Calculated values of longitudinal speed of sound, Young's modulus and bulk modulus for 15 crystals of space group Pm-3m are collected in the table. All calculations used PBE and were run in the unnamed code.

| crystal | longitudinal speed of sound (km/s) | Young's modulus (GPa) | bulk modulus (GPa) |
|---|---|---|---|
| Al8Fe4Co3Ni | 7.5 | 296.61 | 177.87 |
| Hf4C3N | 6.2 | 454.13 | 243.40 |
| Fe4N | 5.9 | 139.71 | 185.78 |
| LuSc3S4 | 5.8 | 134.25 | 99.60 |
| Mg3ZnSe4 | 5.0 | 97.84 | 62.70 |
| Lu3ScS4 | 4.6 | 118.86 | 100.92 |
| MgZn3Se4 | 4.5 | 87.31 | 67.36 |
| LaLu3S4 | 4.3 | 100.48 | 94.58 |
| Sn4As3P | 4.2 | 88.34 | 65.86 |
| Lu3PbS4 | 4.0 | 96.91 | 81.71 |
| La4BiSb3 | 3.7 | 71.02 | 50.84 |
| MnSn3Te4 | 3.6 | 65.55 | 43.16 |
| SrSn3Te4 | 3.4 | 56.34 | 38.36 |
| La4Bi3Sb | 3.4 | 67.32 | 48.54 |
| SnPb3Te4 | 3.1 | 60.91 | 39.18 |

- Ordered by longitudinal speed of sound, the crystals fall roughly into the same order of Young's modulus.
- One departure from this trend concerns MgZn3Se4 and Lu3PbS4. Although the longitudinal speed of sound of MgZn3Se4 is higher (4.5 km/s versus 4.0 km/s), its Young's modulus is lower (87.31 GPa versus 96.91 GPa).
- The longitudinal speed of sound ranges from 3.1 km/s for SnPb3Te4 to 7.5 km/s for Al8Fe4Co3Ni.